# Computed band gap and energy above the bulk for sheets that contain bismuth

For 10 sheets that contain bismuth, the band gap and energy above the bulk were calculated with PBE+D3(BJ) in VASP 6.6.1 and are given in the table.

```
crystal                form  band gap (eV)  energy above the bulk (J/m²)
YBiI6              2 layers          2.967                           0.2
NaBiCl4            2 layers          2.807                           0.2
LiBiBr2Cl2         5 layers          2.623                           0.2
Ta2BiPS4O4         2 layers          1.926                           0.4
BiIO               3 layers          1.560                           0.3
Sc2BiSbTe2Se4  single layer          1.334                           0.5
Bi2S2O             2 layers          0.662                           0.7
Bi3SbTe6           3 layers          0.393                           0.5
InBi4SbTe9         2 layers          0.347                           0.5
NbBiC2             3 layers          0.000                           0.6
```

In general, the band gap is smaller where the energy above the bulk is higher. Bi2S2O and InBi4SbTe9 are one exception to this tendency: Bi2S2O has the higher energy above the bulk (0.7 J/m² against 0.5 J/m²), yet its band gap is larger (0.662 eV against 0.347 eV). The values of band gap span from 2.967 eV for YBiI6 down to 0.000 eV for NbBiC2.